Crystals of four elements: density, density of states near the Fermi level and volume per atom

For 17 crystals of four elements, the density, density of states near the Fermi level and volume per atom were calculated with r2SCAN using the unnamed code, and the results are given below. The mean atomic mass is taken from the formula rather than from the calculations.

\begin{tabular}{lrrrrr}
\hline
crystal & structure & density (g/cm³) & DOS within 0.2 eV of the Fermi level (states/eV per atom) & mean atomic mass (u) & volume per atom (Å³) \\
\hline
SnSb2Te2S2 & R-3m & 6.0 & 0.1 & 97.4 & 27.2 \\
KScCuO3 & Imm2 & 4.4 & 0.2 & 32.6 & 12.3 \\
TiNbPb2O6 & P4/mmm & 8.4 & 0.2 & 65.1 & 12.8 \\
TiTaCN & R3m & 10.2 & 0.3 & 63.7 & 10.4 \\
Hf2Nb2CN3 & P4mm & 10.9 & 0.3 & 74.6 & 11.4 \\
PtIrRu3Si5 & P4mm & 10.7 & 0.3 & 83.1 & 13.0 \\
Sr2LiRuO6 & I4/m & 5.3 & 0.4 & 37.9 & 11.9 \\
Na4Cd2CS2 & P4/mmm & 3.5 & 0.4 & 43.7 & 20.7 \\
ZrHfTi2N4 & Pmmm & 8.1 & 0.4 & 52.7 & 10.8 \\
AlGa3Bi3N & Pmm2 & 7.2 & 0.4 & 109.6 & 25.2 \\
LaTi2BiO6 & R32 & 7.3 & 0.4 & 54.0 & 12.2 \\
TaAlCN & P3m1 & 7.8 & 0.4 & 58.5 & 12.5 \\
HfTiIr2Si4 & Pm & 10.2 & 0.5 & 90.4 & 14.7 \\
ZrTa2MoSi2 & Fmm2 & 10.2 & 0.6 & 100.9 & 16.4 \\
Y2AlRe2Sb & Amm2 & 9.2 & 0.6 & 116.5 & 21.0 \\
Ti2TaNbRu4 & Pmmm & 10.7 & 0.7 & 96.7 & 15.0 \\
AlFe6SnC2 & Fm-3m & 7.4 & 0.7 & 50.5 & 11.3 \\
\hline
\end{tabular}

Where the volume per atom is larger, the mean atomic mass is mostly higher too. Compare Na4Cd2CS2 and Hf2Nb2CN3: the volume per atom is 20.7 Å³ for Na4Cd2CS2 and 11.4 Å³ for Hf2Nb2CN3, while the mean atomic mass is 43.7 u and 74.6 u. So the crystal with the larger volume per atom here has the lower mean atomic mass.

KScCuO3 and TiTaCN also break the tendency: KScCuO3 has the larger volume per atom (12.3 Å³ against 10.4 Å³), yet its mean atomic mass is lower (32.6 u against 63.7 u). The largest volume per atom in the table belongs to SnSb2Te2S2, at 27.2 Å³, and the smallest to TiTaCN, at 10.4 Å³. Although their volumes per atom are close (20.7 Å³ for Na4Cd2CS2, 21.0 Å³ for Y2AlRe2Sb), the mean atomic mass of Na4Cd2CS2 is 43.7 u and that of Y2AlRe2Sb is 116.5 u.